Longitudinal speed of sound, minimum optical phonon frequency and Poisson's ratio for crystals of space group Pmm2 that contain tin: calculated values

We computed longitudinal speed of sound, minimum optical phonon frequency and Poisson's ratio with PET-OMat-S in UPET 0.3.1 for 17 crystals of space group Pmm2 that contain tin, and the table gives the results.

```
crystal      longitudinal speed of sound (km/s)  min. optical phonon at Γ (cm⁻¹)  Poisson's ratio
CuAg5Sn2                                    3.1                            30.98             0.42
Zn3Ag3Sn2                                   3.0                            25.20             0.42
NiCuAgSn                                    3.8                            49.37             0.40
CuAgSnBi                                    2.9                            22.87             0.40
InAg6Sn                                     3.1                            43.50             0.40
MoGeSnC                                     4.3                            59.59             0.38
NiCu2Ag3Sn2                                 3.6                            29.56             0.37
Ni3Pd3Sn2                                   4.5                            85.27             0.37
CoCuAgSn                                    4.0                            64.43             0.36
Ni5PdSn2                                    4.8                            89.45             0.36
Cu12Sn3Sb                                   4.1                            69.38             0.35
NiCu5Sn2                                    4.3                            76.71             0.34
V2SnPbH2                                    3.8                            83.05             0.30
Si3Sn4C                                     4.7                            38.23             0.28
ZnSnSbP                                     4.1                            57.80             0.28
ZrAl2Sn                                     5.0                            72.25             0.27
Si5Sn3                                      5.1                            48.12             0.26
```

- Looking at the longitudinal speed of sound, Si5Sn3 sits at the top with 5.1 km/s, while CuAgSnBi is at the bottom with 2.9 km/s.
- The Poisson's ratio and the longitudinal speed of sound tend to move in opposite directions: where the Poisson's ratio is higher, the longitudinal speed of sound is mostly lower.
- The tendency does not hold for Ni3Pd3Sn2 and V2SnPbH2. The Poisson's ratio is 0.37 for Ni3Pd3Sn2 and 0.30 for V2SnPbH2, while the longitudinal speed of sound is 4.5 km/s and 3.8 km/s respectively, so the longitudinal speed of sound of Ni3Pd3Sn2 is higher.
- A mean longitudinal speed of sound of 3.4 km/s holds for the 7 crystals that contain silver, while the rest average 4.5 km/s.